Calculated Fermi velocity and formation energy of crystals of the Cu3Au type

For 11 crystals of the Cu3Au type, the Fermi velocity and formation energy were calculated with AM05, using VASP 6.6.1. The table collects the results.

| crystal | mean Fermi velocity (×10⁵ m/s) | formation energy (eV/atom) |
|---|---|---|
| GaIr3 | 3.0 | −0.0373 |
| Ti3Mn | 2.8 | 0.0996 |
| YPd3 | 4.0 | −0.8377 |
| Mn3Ge | 1.9 | −0.0713 |
| V3Ag | 2.4 | 0.3480 |
| YPb3 | 6.5 | −0.3388 |
| V3Pd | 2.8 | 0.0132 |
| YAl3 | 7.9 | −0.4362 |
| YPt3 | 4.2 | −0.9699 |
| AlIr3 | 3.4 | −0.3162 |
| V3Zn | 2.4 | 0.0663 |

There is a tendency for the Fermi velocity to be lower in crystals whose formation energy is higher. Ti3Mn and Mn3Ge go against the tendency. With 0.0996 eV/atom against −0.0713 eV/atom, the formation energy of Ti3Mn is higher, while its Fermi velocity, 2.8 ×10⁵ m/s, is higher than that of Mn3Ge, 1.9 ×10⁵ m/s. The Fermi velocity ranges from 1.9 ×10⁵ m/s for Mn3Ge to 7.9 ×10⁵ m/s for YAl3. The 4 crystals that contain yttrium have a mean Fermi velocity of 5.7 ×10⁵ m/s, the others one of 2.7 ×10⁵ m/s.